Calculated values of mean nearest-neighbour distance and formation energy: crystals of three elements

For each of the 8 crystals of three elements below, the mean nearest-neighbour distance and formation energy were calculated with MACE-MPA-0, using MACE.

```
crystal            mean nearest-neighbour distance (Å)  formation energy (eV/atom)
Ni3AgBi (P-6m2)                                  2.519                        0.31
Cu2AgPt (I-4m2)                                  2.698                       -0.01
MnBeN2 (P6_3/mmc)                                1.934                       -0.28
CrFeP2 (P-3m1)                                   2.267                       -0.44
MgNi2P (Pnma)                                    2.348                       -0.57
Al4AsP3 (Amm2)                                   2.388                       -0.59
NaBiS2 (Cccm)                                    2.849                       -0.75
Ca2HN (P-3m1)                                    2.492                       -0.77
```

In this table there is no clear relation between the mean nearest-neighbour distance and the formation energy. NaBiS2 has the largest mean nearest-neighbour distance in the table, at 2.849 Å, while MnBeN2 has the smallest, at 1.934 Å. The mean nearest-neighbour distance of Ni3AgBi, 2.519 Å, is close to that of Ca2HN, 2.492 Å. Their formation energy, however, is quite different, at 0.31 eV/atom and -0.77 eV/atom.